Ran 13 indium-doped crystals in UPET with PET-MAD-S 1.6. The table lists the resulting distance to the site's neighbours, change in volume per atom and substitution energy.

```
crystal  crystal structure                                                                 defect  mean distance to neighbours (Å)  change in volume (%)  substitution energy (eV)
Ti                     fcc                                             In-doped, cell of 27 atoms                             2.97                 -0.41                    -1.151
SnPbSeS                R3m                                             In-doped, cell of 28 atoms                             2.80                 -0.11                    -0.180
ZnCdO2                R-3m                                             In-doped, cell of 28 atoms                             2.22                  0.29                    -1.088
CdSiAs2              I-42d                                             In-doped, cell of 32 atoms                             2.67                  0.38                     0.206
Au                     hcp                                             In-doped, cell of 36 atoms                             2.95                  0.52                    -0.512
GeTe                    Cm  In-doped, −1.5% biaxial strain in the (11-20) plane, cell of 32 atoms                             3.03                  0.52                    -0.605
AuPd                P4/mmm                                             In-doped, cell of 32 atoms                             2.87                  0.80                    -1.376
BaAl4               I4/mmm    In-doped, −1.5% biaxial strain in the (001) plane, cell of 25 atoms                             2.79                  0.85                    -0.102
Si3Ge2                C2/m                                             In-doped, cell of 40 atoms                             2.56                  1.20                     0.732
YSc5N6                P2/m                                             In-doped, cell of 24 atoms                             2.30                  1.27                     4.611
SiGe                  Imm2                                             In-doped, cell of 30 atoms                             2.57                  2.02                     0.610
YSi2                P6/mmm                                             In-doped, cell of 24 atoms                             2.51                  2.56                     0.665
MgZnO2                  Cm                                             In-doped, cell of 24 atoms                             2.09                  2.90                     3.796
```

For change in volume per atom, In-doped MgZnO2 is at the top with 2.90 % and In-doped Ti at the bottom with -0.41 %. Most crystals here follow one pattern. The higher the substitution energy, the larger the change in volume per atom. A few break it. In-doped SnPbSeS and In-doped AuPd go against this. Substitution energy: -0.180 eV for In-doped SnPbSeS, -1.376 eV for In-doped AuPd. Change in volume per atom: -0.11 % for In-doped SnPbSeS, 0.80 % for In-doped AuPd. So In-doped SnPbSeS has the higher substitution energy but the smaller change in volume per atom. All defects here are neutral. Energies refer to exchange of atoms with the pure elements.